Each of the 15 point defects in crystals that contain hafnium below is given with its maximum gap near the Fermi level and distance to the site's neighbours. These were calculated with r2SCAN in the unnamed plane-wave code.

| crystal | crystal structure | defect | max. gap near the Fermi level (eV) | mean distance to neighbours (Å) |
|---|---|---|---|---|
| Zr3HfO8 | Pmm2 | V-doped, cell of 24 atoms | 1.87 | 1.8378 |
| HfSiN2O | P2_1 | Ga-doped, cell of 30 atoms | 3.82 | 1.8842 |
| ZrHfSi2O8 | Cm | 25% V | 1.51 | 1.9457 |
| ZrHfTi2O8 | Cm | V-doped, cell of 36 atoms | 1.69 | 1.9469 |
| Zr3Hf3N4O6 | Cm | 16.7% V | 0.92 | 2.0632 |
| BaHfN2 | P4/nmm | Ta-doped, cell of 32 atoms | 1.30 | 2.0680 |
| BaSrHf2O6 | Imm2 | 4.17% F | 4.51 | 2.2114 |
| Zr2HfTiO8 | P2 | F-doped, cell of 48 atoms | 3.34 | 2.2383 |
| HfNF | half-Heusler | Zr-doped, cell of 48 atoms | 4.20 | 2.2389 |
| Ba2ZrHfO6 | P4/mmm | 8.33% F | 3.91 | 2.2586 |
| Sr2Hf3O8 | C2/m | Se-doped, cell of 26 atoms | 3.97 | 2.6294 |
| HfTiSe4 | – | Sb-doped, sheet, cell of 36 atoms | 0.40 | 2.7268 |
| HfSe2 | – | Te-doped, sheet, cell of 48 atoms | 0.96 | 2.8949 |
| Zr3HfSe8 | – | Br-doped, sheet, cell of 36 atoms | 1.31 | 2.9215 |
| Hf2AlPt2Sb | I-42d | Ta-doped, cell of 24 atoms | 1.20 | 2.9389 |

The maximum gap near the Fermi level and the distance to the site's neighbours show no clear relation here. Ta-doped BaHfN2 and Br-doped Zr3HfSe8 nearly match in maximum gap near the Fermi level, at 1.30 eV and 1.31 eV. They differ clearly in distance to the site's neighbours, at 2.0680 Å and 2.9215 Å. At 4.51 eV, the maximum gap near the Fermi level of BaSrHf2O6 with 4.17% F is the largest here. The maximum gap near the Fermi level of Sb-doped HfTiSe4, 0.40 eV, is the smallest.